The following table presents the effective hole mass and formation energy of 14 crystals of space group I-4, as calculated with PBEsol using CP2K.

```
crystal,hole mass (mₑ),formation energy (eV/atom)
YV2InO8,2.222,-2.54
YV2GaO8,1.726,-2.48
YV2AlO8,1.629,-2.69
AlGaHgS4,0.405,-0.75
LuYV2O8,1.979,-3.05
AlGa4P5,0.228,-0.48
HfSi4C5,1.239,-0.15
Mg2GeSnP4,0.262,-0.28
YTlGe2N4,0.929,-0.29
NaLaHfSnO6,1.613,-2.69
ZrHfTiSiO8,2.241,-3.29
BaSrMo2O8,2.601,-2.57
AlGa4Sb5,0.051,-0.12
Hf5SiN8,1.419,-1.61
```

A higher formation energy is, for the most part, accompanied by a smaller effective hole mass. One deviation concerns HfSi4C5 and AlGa4P5. The formation energy is higher for HfSi4C5, at -0.15 eV/atom against -0.48 eV/atom, but the effective hole mass of HfSi4C5, 1.239 mₑ, is larger than that of AlGa4P5, 0.228 mₑ.